# Crystals that contain gallium: minimum direct gaps

Below are the minimum direct gaps of 12 crystals that contain gallium. We calculated them with MS2, using GPAW. The geometries come from an earlier relaxation with PBE+D3(BJ). Bear in mind that the mean atomic mass is not a computed value. The formula fixes it.

```
crystal    structure  minimum direct gap (eV)  mean atomic mass (u)
GaS              R3m                     2.10                 50.89
Ga2TeSe        P-3m1                     0.76                 86.50
GaSBr           Pmmn                     1.81                 60.56
GaInSeS          R3m                     0.91                 73.89
GaSe             R3m                     1.25                 74.35
GaTe        P6_3/mmc                     0.88                 98.66
GaS           P6_3mc                     2.11                 50.89
GaSe          P6_3mc                     1.29                 74.35
GaTe          P6_3mc                     0.82                 98.66
Al2GaB3N6       Amm2                     2.62                 20.01
GaTe             R3m                     0.77                 98.66
GaSe           P-6m2                     1.22                 74.35
```

Compare the mean atomic mass with the minimum direct gap. In most cases the crystal whose mean atomic mass is higher has the smaller minimum direct gap. GaSe (R3m) is an exception. Its mean atomic mass is higher than that of GaInSeS (74.35 u against 73.89 u). Yet its minimum direct gap is larger: 1.25 eV against 0.91 eV.